Density of states near the Fermi level, distance to the site's neighbours and substitution energy of lanthanum-doped crystals

The following table summarizes the density of states near the Fermi level, distance to the site's neighbours and substitution energy of 14 lanthanum-doped crystals, as calculated with the unnamed code at the PBEsol level.

<table>
<tr><th>crystal</th><th>crystal structure</th><th>defect</th><th>DOS within 0.4 eV of the Fermi level (states/eV per atom)</th><th>mean distance to neighbours (Å)</th><th>substitution energy (eV)</th></tr>
<tr><td>TaWS4</td><td>–</td><td>La-doped, sheet, cell of 36 atoms</td><td>0.369</td><td>2.764</td><td>1.6</td></tr>
<tr><td>ThTiB4</td><td>Cmmm</td><td>La-doped, cell of 24 atoms</td><td>0.379</td><td>2.911</td><td>1.0</td></tr>
<tr><td>Y5Si3</td><td>P6_3/mcm</td><td>La-doped, cell of 32 atoms</td><td>0.692</td><td>3.120</td><td>0.6</td></tr>
<tr><td>YC2</td><td>I4/mmm</td><td>La-doped, cell of 24 atoms</td><td>0.265</td><td>2.692</td><td>0.5</td></tr>
<tr><td>YP</td><td>rock salt</td><td>La-doped, cell of 32 atoms</td><td>0.120</td><td>2.872</td><td>0.5</td></tr>
<tr><td>GdCo5</td><td>P6/mmm</td><td>La-doped, cell of 36 atoms</td><td>1.453</td><td>3.062</td><td>0.4</td></tr>
<tr><td>YB4</td><td>P4/mbm</td><td>La-doped, cell of 40 atoms</td><td>0.120</td><td>2.834</td><td>0.3</td></tr>
<tr><td>CeCo2Si2</td><td>I4/mmm</td><td>La-doped, cell of 25 atoms</td><td>1.256</td><td>3.094</td><td>0.2</td></tr>
<tr><td>GdO</td><td>zinc blende</td><td>La-doped, cell of 32 atoms</td><td>1.821</td><td>2.392</td><td>0.2</td></tr>
<tr><td>KHg2</td><td>Imma</td><td>La-doped, cell of 24 atoms</td><td>0.562</td><td>3.699</td><td>-0.2</td></tr>
<tr><td>Ba3Al3Ga2</td><td>P6_3/mmc</td><td>La-doped, cell of 32 atoms</td><td>0.469</td><td>3.487</td><td>-0.5</td></tr>
<tr><td>Th5Bi3</td><td>P6_3/mcm</td><td>La-doped, cell of 32 atoms</td><td>1.221</td><td>3.298</td><td>-0.5</td></tr>
<tr><td>SrPt3P</td><td>P4/nmm</td><td>La-doped, cell of 30 atoms</td><td>0.418</td><td>3.236</td><td>-1.1</td></tr>
<tr><td>K2Ag8Te3Se3</td><td>Pmm2</td><td>La-doped, cell of 32 atoms</td><td>0.223</td><td>3.825</td><td>-1.9</td></tr>
</table>

For the 4 crystals that contain yttrium, the density of states near the Fermi level averages 0.299 states/eV per atom, against 0.817 states/eV per atom for all other entries. For the crystals in the table, the substitution energy gives no clear indication of the density of states near the Fermi level. Neutral defects are assumed throughout, and the pure elements serve as the reservoir with which atoms are exchanged.